### Change in volume per atom and maximum gap near the Fermi level of point defects in crystals that contain silicon

The following table gives calculated change in volume per atom and maximum gap near the Fermi level for 15 point defects in crystals that contain silicon. The calculations used PBEsol and were carried out with GPAW.

```
crystal    crystal structure                                                             defect  change in volume (%)  max. gap near the Fermi level (eV)
SiO2                   I-4m2                                                             10% Bi                 1.435                                4.17
NiSi3P4                I-42m                                         Au-doped, cell of 32 atoms                 1.930                                0.29
SnSiO4                  Cmmm  Al-doped, +1% biaxial strain in the (001) plane, cell of 24 atoms                −2.193                                2.50
HfSiC2                  P3m1                                         Sb-doped, cell of 32 atoms                 2.506                                0.80
Si2GeN4               P2_1/m                                          O-doped, cell of 28 atoms                 2.018                                1.94
Si5SnC6                 P3m1                                                            4.17% N                −0.442                                0.67
SiGe3O8                   C2                                                           12.5% Cl                20.884                                1.48
Si2GeSnO8               Immm                                                             25% Al                 1.812                                2.51
Si5GeN8                  I-4                                          S-doped, cell of 28 atoms                 4.618                                1.58
Si5Ge3                   R3m                                         Sb-doped, cell of 32 atoms                 1.073                                0.34
SiGeO4                  Cmmm                                         Al-doped, cell of 24 atoms                 1.854                                2.96
SiC                   P6_3mc                                                             25% Ag                 7.655                                0.28
TiSi3O8                 Immm                                          F-doped, cell of 36 atoms                 0.548                                1.93
Si3GeO8                 P2/m                                                            12.5% P                35.638                                0.41
SiGe                    C2/m                                                           5.56% Sb                 1.109                                0.38
```

Of the crystals listed, SiO2 with 10% Bi has the largest maximum gap near the Fermi level (4.17 eV) and SiC with 25% Ag the smallest (0.28 eV). The change in volume per atom does not follow the maximum gap near the Fermi level in any evident way within this set. The mean maximum gap near the Fermi level is 2.28 eV for the 7 crystals that contain oxygen and 0.79 eV for the rest of the table.